For 7 crystals that contain niobium, the formation energy and volume per atom listed here come from calculations with PET-OMAD-S, carried out in UPET. The mean atomic mass does not come from the calculations at all but simply from the composition in the formula.

```
crystal              formation energy (eV/atom)  mean atomic mass (u)  volume per atom (Å³)
Nb6SnPb (Pm-3)                            -0.07                   110                18.445
Hf3NbN4 (C2/m)                            -1.76                    86                11.178
Nb3Mo4 (C2/m)                             -0.11                    95                16.185
Ta3NbSi4 (Pmm2)                           -0.38                    94                15.633
HfTi2TaNb2N6 (Pmm2)                       -1.56                    60                10.309
Ti2TaNbSi8 (Amm2)                         -0.58                    50                14.232
TaNbIr6 (Fm-3m)                           -0.65                   178                14.635
```

There is a general trend linking the two properties. Crystals whose formation energy is higher mostly have a volume per atom that is larger too. HfTi2TaNb2N6 and Hf3NbN4 go against the tendency: HfTi2TaNb2N6 has the higher formation energy of the two (-1.56 eV/atom against -1.76 eV/atom), while its volume per atom is smaller (10.309 Å³ against 11.178 Å³).